We calculated the band gaps of 13 crystals of space group I-42m using WC as implemented in FLEUR MaX-R8.1. The table below collects the values. The atomic positions and cells came from an earlier relaxation with PBEsol. Unlike the other columns, the mean atomic mass required no calculation beyond the formula.

| crystal | mean atomic mass (u) | band gap (eV) |
|---|---|---|
| LaYAl2O6 | 37.78 | 3.63 |
| Zn2AlAgS4 | 49.23 | 1.79 |
| CaCu2SiTe4 | 88.21 | 0.81 |
| SrCaTi2O6 | 31.94 | 2.21 |
| Mg2AlAgSe4 | 62.42 | 1.71 |
| Cu2ZnSnSe4 | 78.38 | 0.00 |
| ZnCu2GeSe4 | 72.62 | 0.00 |
| CdCu2SiTe4 | 97.25 | 0.35 |
| KLaTi2O6 | 36.97 | 1.97 |
| AlCd2AuTe4 | 119.90 | 0.36 |
| AlCd2AgS4 | 60.99 | 1.25 |
| MnFeCo6Ni6Pt2 | 75.42 | 0.00 |
| Al4AsP3 | 34.47 | 1.28 |

Broadly, the crystals with the higher mean atomic masses were those with the smaller band gaps. One exception was CaCu2SiTe4 compared with ZnCu2GeSe4. Its mean atomic mass was higher, at 88.21 u versus 72.62 u, but its band gap, at 0.81 eV, was larger than the 0.00 eV of ZnCu2GeSe4. The comparison of AlCd2AuTe4 with Cu2ZnSnSe4 turned up a further case. The mean atomic mass of AlCd2AuTe4 was higher (119.90 u versus 78.38 u), and yet the band gap of AlCd2AuTe4 was larger (0.36 eV versus 0.00 eV). The 3 crystals that contain oxygen had a mean band gap of 2.60 eV, the rest one of 0.76 eV.